### Crystals of space group R3m that contain iodine compared by elastic constant C13 and effective electron mass

The table below lists the elastic constant C13 and effective electron mass of 7 crystals of space group R3m that contain iodine, calculated with PBEsol in VASP 6.6.1.

| crystal | C13 (GPa) | electron mass (mₑ) |
|---|---|---|
| BaSrIN | 25.1 | 0.53 |
| LiAuI2 | 16.5 | 0.09 |
| K2IBrO6 | 13.5 | 0.51 |
| Rb2IBrO6 | 12.8 | 0.60 |
| CsGeI3 | 10.8 | 0.13 |
| Mg2AsI | 9.7 | 0.14 |
| Zn2PI | 9.0 | 0.16 |

The largest effective electron mass belongs to Rb2IBrO6, and the smallest to LiAuI2. The effective electron mass does not follow the elastic constant C13 in any clear way here.

Calculations of this type leave open whether every one of these crystals can be made, and some have only ever existed on paper.